## Density, density of states near the Fermi level and volume per atom of crystals that contain hafnium: calculated values

Scope: 12 crystals that contain hafnium. Quantities: density, density of states near the Fermi level and volume per atom. Method: PBEsol, run in VASP 6.6.1.

<table>
<tr><th>crystal</th><th>density (g/cm³)</th><th>DOS within 0.2 eV of the Fermi level (states/eV per atom)</th><th>volume per atom (Å³)</th></tr>
<tr><td>YZrHf2 (Pmm2)</td><td>9.479</td><td>0.8</td><td>23.522</td></tr>
<tr><td>HfTa (C2/m)</td><td>15.363</td><td>1.3</td><td>19.425</td></tr>
<tr><td>Zr2HfNbSi4 (Pmm2)</td><td>6.935</td><td>0.5</td><td>16.947</td></tr>
<tr><td>HfTiGe2 (Cmmm)</td><td>9.125</td><td>0.5</td><td>16.906</td></tr>
<tr><td>Zr2HfWSi4 (Pm)</td><td>8.425</td><td>0.5</td><td>16.190</td></tr>
<tr><td>HfPdSiP (P4/nmm)</td><td>9.257</td><td>0.6</td><td>15.426</td></tr>
<tr><td>HfZn5Ni (P4/mmm)</td><td>8.873</td><td>0.4</td><td>15.080</td></tr>
<tr><td>HfNiRu2Si4 (Pm)</td><td>8.113</td><td>0.3</td><td>14.114</td></tr>
<tr><td>YHfN2 (P4/mmm)</td><td>9.733</td><td>0.2</td><td>12.600</td></tr>
<tr><td>Hf2TaC2N (P-3m1)</td><td>13.870</td><td>0.2</td><td>11.493</td></tr>
<tr><td>Hf2TiVN4 (Cmmm)</td><td>10.302</td><td>0.4</td><td>10.312</td></tr>
<tr><td>Hf2Ti3N5 (R-3m)</td><td>9.341</td><td>0.4</td><td>10.144</td></tr>
</table>

The volume per atom does not follow the density in any clear way here. Density is the mean atomic mass divided by the volume per atom. With mass in u and volume in Å³, multiplying by 1.6605 gives g/cm³. For the 4 crystals that contain silicon, the mean density is 8.182 g/cm³, compared with 10.761 g/cm³ for the others.

The calculations do not address whether these crystals can all be made. Some have not been made.